**Table of maximum zone-centre phonon frequency without LO shift, minimum optical phonon frequency and volume per atom for crystals of space group R-3m**

We calculate the maximum zone-centre phonon frequency without LO shift, minimum optical phonon frequency and volume per atom of 18 crystals of space group R-3m with PET-MAD-S 1.6+D3(BJ) in UPET 0.3.1, and the table below gives the results.

```
crystal     max. phonon at Γ, no LO shift (cm⁻¹)  min. optical phonon at Γ (cm⁻¹)  volume per atom (Å³)
CdPtBr6                                      224                              -33                35.466
Si3C3N8                                     1017                             -533                 6.778
RbLuO2                                       472                               73                16.028
LiAsBr4                                      266                              -67                23.927
K4HgAs2                                      236                               34                37.004
La2SeCl2F2                                   308                               53                22.217
LuTlO2                                       492                               20                15.966
GaAlN2                                       720                              204                 8.687
NaBiF4                                       435                               80                14.688
YSc2Al2N5                                    745                              107                10.569
BaHgCl2F2                                    335                             -101                25.392
NaAsF4                                       440                             -250                12.445
RbYF4                                        462                               74                16.739
K4CdAs2                                      262                               36                37.338
Sb2Se3                                       211                               53                27.061
YSc3Al4N8                                    762                              165                10.056
Li5NCl2                                      712                              112                13.141
K4ZnAs2                                      339                               41                35.227
```

K4CdAs2 has the largest volume per atom in the table, 37.338 Å³, and Si3C3N8 has the smallest volume per atom, 6.778 Å³. We see volume per atom and maximum zone-centre phonon frequency without LO shift move in opposite directions in most rows: a crystal with a larger volume per atom usually has a lower maximum zone-centre phonon frequency without LO shift. LuTlO2 and NaAsF4 go against this tendency: LuTlO2 has the larger volume per atom (15.966 Å³ against 12.445 Å³), yet its maximum zone-centre phonon frequency without LO shift is higher, 492 cm⁻¹ against 440 cm⁻¹.

The table reports each imaginary frequency with a minus sign, so any negative entry signals that the structure is unstable in this form. These calculations leave open whether every crystal here can be made. Some of them exist only on paper.